**Formation energy and bulk modulus of crystals of space group P-4m2**

We calculated the formation energy and bulk modulus for 6 crystals of space group P-4m2, using PBEsol in GPAW 26.7.0, and collected the results in the table that follows.

\begin{tabular}{lrr}
\hline
crystal & formation energy (eV/atom) & bulk modulus (GPa) \\
\hline
NaAgHgTe2 & -0.269 & 39.4 \\
Si3Sn & 0.111 & 76.0 \\
SiSnC2 & 0.342 & 175.7 \\
HfSiC2 & 0.051 & 175.9 \\
Hg4Te3Se & -0.177 & 44.1 \\
KNaHgTe2 & -0.437 & 24.4 \\
\hline
\end{tabular}

There is a tendency here: where the bulk modulus is higher, the formation energy is usually higher too. Compare HfSiC2 with Si3Sn. The bulk modulus is higher for HfSiC2 (175.9 GPa against 76.0 GPa), but the formation energy of HfSiC2 is lower (0.051 eV/atom against 0.111 eV/atom). If you split the table, the 3 crystals that contain tellurium come to a mean formation energy of -0.294 eV/atom, and the rest to 0.168 eV/atom. Of all the crystals here, the formation energy is highest for SiSnC2 (0.342 eV/atom) and lowest for KNaHgTe2 (-0.437 eV/atom).